Crystals that contain magnesium: calculated volume per atom, density and band gap

Calculations with HSE06 in the unnamed plane-wave code supply the volume per atom, density and band gap of the 14 crystals that contain magnesium gathered in the following table. The mean atomic mass is given by the chemical formula alone and was not calculated.

```
crystal         structure  volume per atom (Å³)  mean atomic mass (u)  density (g/cm³)  band gap (eV)
MgZrO3                R-3                 11.56                 32.71              4.7            6.3
MgZrO3               Imma                 11.76                 32.71              4.6            4.8
Mg2ZrTi3O10            Cm                 11.80                 27.71              3.9            4.7
Mg2ZnC3N6            C2/m                 10.86                 19.51              3.0            4.4
Mg5CdS6                Cm                 23.13                 35.52              2.6            4.0
Mg2CdS3                Cc                 23.56                 42.87              3.0            3.6
CaMg3Se4               Cm                 28.50                 53.61              3.1            3.5
Mg3CdSe4            P-43m                 27.00                 62.65              3.9            3.0
MgZn3Se4               Cc                 23.97                 67.04              4.6            2.6
MgBeC        half-Heusler                  9.84                 15.11              2.5            1.7
Mg3BeC2             Pn-3m                 11.69                 17.66              2.5            1.4
Mg2CdHg2Te5          C222                 34.69                120.02              5.7            1.4
Mg3Te2Se             Immm                 24.18                 67.85              4.7            1.1
MgCdPb2N4             I-4                 15.84                 75.89              8.0            0.3
```

Crystals with a higher mean atomic mass mostly have a larger volume per atom as well. For MgCdPb2N4, the mean atomic mass of 75.89 u exceeds the 53.61 u of CaMg3Se4, yet its volume per atom is smaller, 15.84 Å³ against 28.50 Å³, contrary to the trend. At the top of the range in volume per atom stands Mg2CdHg2Te5 with 34.69 Å³, while MgBeC, with 9.84 Å³, sits at the bottom.